Results for point defects in crystals that contain aluminium: change in volume per atom, distance to the site's neighbours and density of states near the Fermi level

We calculated the change in volume per atom, distance to the site's neighbours and density of states near the Fermi level of 9 point defects in crystals that contain aluminium with PBEsol, using GPAW. The results are collected in the table.

<table>
<tr><th>crystal</th><th>crystal structure</th><th>defect</th><th>change in volume (%)</th><th>mean distance to neighbours (Å)</th><th>DOS within 0.4 eV of the Fermi level (states/eV per atom)</th></tr>
<tr><td>MgAl</td><td>P2/m</td><td>16.7% Li</td><td>-3.1</td><td>3.0594</td><td>0.403</td></tr>
<tr><td>Ti2AlC</td><td>P6_3/mmc</td><td>12.5% Zn</td><td>-0.1</td><td>2.9513</td><td>0.437</td></tr>
<tr><td>Ti2AlGa</td><td>Pmmm</td><td>25% Ta, +1% biaxial strain in the (001) plane</td><td>0.8</td><td>2.8321</td><td>0.705</td></tr>
<tr><td>Al4NiCuW2</td><td>P4/mmm</td><td>12.5% Nb</td><td>0.7</td><td>2.7484</td><td>0.770</td></tr>
<tr><td>Al2Cu</td><td>CdI2 type</td><td>12.5% Zn</td><td>-1.1</td><td>2.7466</td><td>0.287</td></tr>
<tr><td>TiAlCu2</td><td>Heusler</td><td>Zr-doped, cell of 32 atoms</td><td>1.4</td><td>2.6721</td><td>0.449</td></tr>
<tr><td>Al4Ni3Cu</td><td>R-3m</td><td>25% Ga</td><td>0.4</td><td>2.6660</td><td>0.336</td></tr>
<tr><td>AlGaAu</td><td>R-3m</td><td>Pt-doped, cell of 24 atoms</td><td>-0.7</td><td>2.5530</td><td>0.285</td></tr>
<tr><td>Ti6AlGaC2</td><td>P4/mmm</td><td>8.33% Mg</td><td>0.7</td><td>2.0689</td><td>0.644</td></tr>
</table>

No crystal in the table exceeds the density of states near the Fermi level of Al4NiCuW2 with 12.5% Nb, which is 0.770 states/eV per atom, and none falls below that of Pt-doped AlGaAu, which is 0.285 states/eV per atom. On the whole, a larger change in volume per atom goes together with a higher density of states near the Fermi level in this table. Compare Zr-doped TiAlCu2 with Al4NiCuW2 with 12.5% Nb. The change in volume per atom of Zr-doped TiAlCu2 is larger (1.4 % against 0.7 %), while its density of states near the Fermi level is lower (0.449 states/eV per atom against 0.770 states/eV per atom), contrary to the tendency. Another such case is Pt-doped AlGaAu compared with MgAl with 16.7% Li. The change in volume per atom of Pt-doped AlGaAu, -0.7 %, is larger than the -3.1 % found for MgAl with 16.7% Li, yet the density of states near the Fermi level of Pt-doped AlGaAu (0.285 states/eV per atom) is lower than that of MgAl with 16.7% Li (0.403 states/eV per atom).